My calculations with PET-OMat-S in UPET gave the lattice parameter a and density of the 17 crystals with the Heusler structure shown in the table.

```
crystal   a (Å)  density (g/cm³)
Hf2CoPd  6.4873            12.71
Dy2NiIr  6.8005            12.16
TaAlRu2  6.1838            11.52
AlFe2W   5.8474            10.71
AlNi2W   5.9057            10.58
Ti2PtMo  6.2887            10.33
TmInAg2  6.9355             9.94
Al2FeIr  5.8965             9.79
TmInCu2  6.5639             9.65
LiNdHg2  7.2811             9.50
NiCu2Sn  6.0589             9.09
LiPd2Ge  6.0849             8.62
TiCu2Ag  6.1223             8.19
ErYCu2   6.8976             7.76
NdSmZn2  7.3199             7.20
NbMn2Al  6.0101             7.03
TiBeCo2  5.5834             6.67
```

I found the highest density for Hf2CoPd, at 12.71 g/cm³, while the lowest belongs to TiBeCo2, at 6.67 g/cm³. I could not find any clear relation between the density and the lattice parameter a in this table.